Calculated values: distance to the site's neighbours and change in volume per atom of point defects in crystals that contain selenium

We calculated the distance to the site's neighbours and change in volume per atom of 7 point defects in crystals that contain selenium with PBE+D3(BJ) in GPAW. The table collects the results.

| crystal | crystal structure | defect | mean distance to neighbours (Å) | change in volume (%) |
|---|---|---|---|---|
| GaSe | P6_3/mmc | 25% Bi, −0.8% biaxial strain in the (0001) plane | 2.8064 | 4.371 |
| Se | P3_221 | 11.1% P | 2.3048 | -4.675 |
| Mo4TeSe5S2 | P3m1 | 20% Cl | 2.5793 | -0.325 |
| WMoSe3S | Pmn2_1 | 16.7% P | 2.4190 | -3.180 |
| NbWSe2S2 | P3m1 | V-doped, cell of 24 atoms | 2.4405 | -0.196 |
| MgSe | zinc blende | 12.5% I | 3.0600 | 4.463 |
| Ga2Tl2TeSe3 | P3m1 | 25% Mg | 2.7637 | -3.129 |

In the table, the largest change in volume per atom belongs to MgSe with 12.5% I (4.463 %) and the smallest change in volume per atom to Se with 11.1% P (-4.675 %). Where the distance to the site's neighbours is larger, the change in volume per atom is mostly larger as well. Ga2Tl2TeSe3 with 25% Mg runs against this tendency: its distance to the site's neighbours is larger than that of V-doped NbWSe2S2 (2.7637 Å vs. 2.4405 Å), but its change in volume per atom is smaller (-3.129 % vs. -0.196 %).